Crystals of space group P4mm and their minimum optical phonon frequency and elastic constant C12

Below are 13 crystals of space group P4mm. For each, the minimum optical phonon frequency and elastic constant C12 are given. The values come from PET-OMat-S calculations in UPET.

```
crystal      min. optical phonon at Γ (cm⁻¹)  C12 (GPa)
Mn2FeNi                               145.52      -21.9
Y2AlCo2As                             115.67       17.1
MnFe4Co2Ni3                            64.09       18.0
BaIn2Si2                               51.40       21.1
HfAlCu2                               117.78      115.7
TaAlCoCu                              129.78      120.3
Al3NiPtIr                              63.69      142.2
Co3Pd3Pt2                              77.20      145.7
Fe6Co6NiPt                             53.80      152.1
NbAlRhRu                              125.25      152.4
Ni2Pd2SiGe                            108.03      160.3
Co2NiPt                               135.80      255.4
HfCrW2N2                              106.61      273.1
```

No consistent relation between the elastic constant C12 and the minimum optical phonon frequency appears in this set.